**Crystals of space group Cm that contain nitrogen, computed effective electron mass and mean nearest-neighbour distance**

The table lists effective electron mass and mean nearest-neighbour distance for 7 crystals of space group Cm that contain nitrogen, calculated with PBE in VASP 6.6.1.

```
crystal     electron mass (mₑ)  mean nearest-neighbour distance (Å)
Y2Sc3AlN6                0.243                                 2.21
AlGa2In3N6               0.085                                 2.01
ScGaN2                   0.354                                 2.00
AlGa4InN6                0.159                                 1.95
TaNb3N4O4                1.353                                 1.94
SiGeSN2                  0.450                                 1.85
GaIn2BN4                 0.090                                 1.81
```

Mean nearest-neighbour distance is largest for Y2Sc3AlN6, at 2.21 Å, and smallest for GaIn2BN4, at 1.81 Å. Effective electron mass and mean nearest-neighbour distance show no clear relation in this table.